The formation energy, density and volume per atom below are computed values. We got them with MACE-MPA-0+D3(BJ) in MACE, for 14 crystals of three elements. Don't count the mean atomic mass as a result. It comes from the formula alone.

| crystal | formation energy (eV/atom) | density (g/cm³) | mean atomic mass (u) | volume per atom (Å³) |
|---|---|---|---|---|
| K3BiCl6 (Fm-3m) | -1.7470 | 2.56 | 53.90 | 34.92 |
| Sb2Te2Se (Pm) | -0.1952 | 6.45 | 115.54 | 29.77 |
| La2GeCl2 (R-3m) | -1.8197 | 4.77 | 84.27 | 29.35 |
| SrMg2As2 (P-3m1) | -0.9792 | 3.90 | 57.21 | 24.39 |
| Zr2Se3S (Cm) | -1.4282 | 5.21 | 75.24 | 23.96 |
| Al2SbP (Cm) | -0.2938 | 3.59 | 51.67 | 23.93 |
| Li2ICl (P4mm) | -1.7009 | 3.22 | 44.06 | 22.69 |
| CaAgAs (P-62m) | -0.8187 | 5.93 | 74.29 | 20.80 |
| Ga3AsN2 (Cmc2_1) | -0.2933 | 5.99 | 52.02 | 14.43 |
| InCuO2 (P6_3/mmc) | -1.2702 | 6.22 | 52.59 | 14.04 |
| SiSnC2 (P6_3mc) | 0.3317 | 5.35 | 42.70 | 13.24 |
| LaScO3 (I4/mcm) | -3.7344 | 5.87 | 46.37 | 13.13 |
| Zr5SiN8 (R-3m) | -1.3839 | 5.62 | 42.59 | 12.59 |
| B4PN3 (P-43m) | -0.5987 | 3.24 | 14.53 | 7.45 |

For the volume per atom, the two ends are K3BiCl6 at 34.92 Å³ and B4PN3 at 7.45 Å³. Put the volume per atom next to the mean atomic mass. Mostly, when one goes up, so does the other. The trend isn't perfect. Compare K3BiCl6 with Zr2Se3S. Volume per atom: 34.92 Å³ and 23.96 Å³. Mean atomic mass: 53.90 u and 75.24 u. So K3BiCl6 has the larger volume per atom, but its mean atomic mass is lower. Now group them. Crystals that contain nitrogen: 3 of them, mean volume per atom 11.49 Å³. All the others: mean volume per atom 22.75 Å³.